Calculations with CHGNet 0.3.0, run in the chgnet package, supply the transverse speed of sound and longitudinal speed of sound of the 18 crystals that contain germanium in the table. The calculations play no part in the mean atomic mass, which the formula already gives.

```
crystal      structure  transverse speed of sound (km/s)  mean atomic mass (u)  longitudinal speed of sound (km/s)
GeO2            rutile                             4.085                  34.9                                7.30
ZrGeO4          Pmn2_1                             3.747                  38.0                                7.32
GeC          rock salt                             3.666                  42.3                                7.73
Si3GeC4          P-43m                             3.548                  25.6                                7.78
GeSnO4            Cmmm                             3.261                  42.6                                6.52
GeSiC2           P-4m2                             3.247                  31.2                                6.81
HfGeO4          Pmn2_1                             3.229                  52.5                                6.37
ZnGeN2            P3m1                             2.685                  41.5                                5.45
ZrHfGe2O8         C222                             2.648                  45.2                                6.13
GeO2          P4_12_12                             2.318                  34.9                                3.51
SiGe         rock salt                             2.152                  50.4                                5.17
GeC        zinc blende                             2.102                  42.3                                6.42
HfGeO4           I-4m2                             2.101                  52.5                                5.71
NbGe2           P6_222                             2.082                  79.4                                5.06
Si2Ge             P3m1                             1.810                  42.9                                4.81
GeSe         rock salt                             1.628                  75.8                                3.38
Fe3Ge       Cu3Au type                             1.550                  60.0                                3.94
Si5Ge3            Amm2                             1.498                  44.8                                4.74
```

A higher transverse speed of sound usually goes with a higher longitudinal speed of sound, although the trend is not strict. One exception involves ZnGeN2 and GeC (zinc blende). Although ZnGeN2 has the higher transverse speed of sound, with 2.685 km/s against 2.102 km/s, its longitudinal speed of sound of 5.45 km/s is lower than that of GeC (zinc blende), 6.42 km/s.

Another pair runs against the tendency. Although GeO2 (P4_12_12) shows the higher transverse speed of sound (2.318 km/s, compared with 2.082 km/s for NbGe2), its longitudinal speed of sound of 3.51 km/s is lower than that of NbGe2 (5.06 km/s). GeSe has the lowest longitudinal speed of sound of the set and Si3GeC4 the highest, with 3.38 km/s and 7.78 km/s.